## Calculated volume per atom, density and band gap of crystals that contain zinc

Using optPBE-vdW in VASP, we calculated the volume per atom, density and band gap of 7 crystals that contain zinc, and the results are collected in the table below. Mean atomic masses come straight from the formulae rather than from the calculations.

```
crystal                mean atomic mass (u)  volume per atom (Å³)  density (g/cm³)  band gap (eV)
InGaZnO4 (R3m)                         44.8                12.228            6.090           1.12
Zn3Pt (P-6m2)                          97.8                15.394           10.550           0.00
ZnS (P3m1)                             48.7                20.433            3.959           1.97
ZnS (P6_3mc)                           48.7                20.444            3.957           1.99
ZnS (wurtzite)                         48.7                20.452            3.956           2.02
ZnCd2Se3 (I2_12_12_1)                  87.9                25.003            5.835           0.00
Zn2SiSnSb4 (I-4)                       95.6                30.963            5.126           0.00
```

Among the 3 crystals that contain sulfur, the mean band gap comes to 1.99 eV, whereas the other crystals average 0.28 eV. The band gap and the density pull in opposite directions for most of these crystals, a larger band gap generally coming with a lower density. The comparison of InGaZnO4 with Zn2SiSnSb4 goes against the trend. With 1.12 eV to 0.00 eV, InGaZnO4 has the larger band gap, but with 6.090 g/cm³ to 5.126 g/cm³, its density is the higher of the two.